## A table of minimum direct gap, lattice parameter c and volume per atom for crystals of space group Cm that contain phosphorus

Collected here are 6 crystals of space group Cm that contain phosphorus together with their minimum direct gap, lattice parameter c and volume per atom, as calculated in SIESTA with PBE+D3. Only the mean atomic mass is not a calculated result. It is obtained from the formula.

```
crystal    minimum direct gap (eV)  c (Å)  mean atomic mass (u)  volume per atom (Å³)
AlGa5P6                      1.407   9.28                    47                  20.9
AlGaIn2P4                    1.122   7.00                    56                  23.4
AlGaInP3                     1.111   9.52                    51                  22.6
GaInP2                       0.989   6.99                    62                  23.5
Al4SbAsP2                    0.934   7.02                    46                  23.6
GaIn2P3                      0.783   9.77                    65                  24.4
```

Among these crystals, GaIn2P3 has the smallest minimum direct gap, 0.783 eV, and AlGa5P6 the largest, 1.407 eV. The minimum direct gap and the volume per atom largely run against each other: a larger minimum direct gap usually comes with a smaller volume per atom. AlGaIn2P4 and AlGaInP3 provide a counterexample. The minimum direct gap of AlGaIn2P4 is larger (1.122 eV against 1.111 eV), but the volume per atom of AlGaIn2P4 is larger (23.4 Å³ against 22.6 Å³).